## Mean nearest-neighbour distance and work function of films that contain iridium

For 7 films that contain iridium we calculated the mean nearest-neighbour distance and work function with PBEsol, using VASP 6.6.1, and collected the results in the table below.

| crystal | crystal structure | film | mean nearest-neighbour distance (Å) | work function (eV) |
|---|---|---|---|---|
| IrMo(001) | Pmma | 14.4 Å | 2.686 | 5.113 |
| PdIrGe(100) | P4/nmm | 5.8 Å | 2.458 | 4.975 |
| Rh2Ir3W5(100) | – | 11 Å, Rh at the surface | 2.652 | 4.939 |
| IrSi(001) | Pnma | 12.5 Å | 2.394 | 4.866 |
| IrRuGe2(010) | Pmn2_1 | 11.8 Å | 2.477 | 4.803 |
| Al3Ir(111) | Cu3Au type | 13.3 Å | 2.654 | 4.452 |
| IrTe2(010) | C2/m | 4.0 Å | 2.512 | 4.408 |

In this table the work function and the mean nearest-neighbour distance show no clear relation. IrMo(001) has the largest mean nearest-neighbour distance in the table, at 2.686 Å. The smallest mean nearest-neighbour distance belongs to IrSi(001), at 2.394 Å.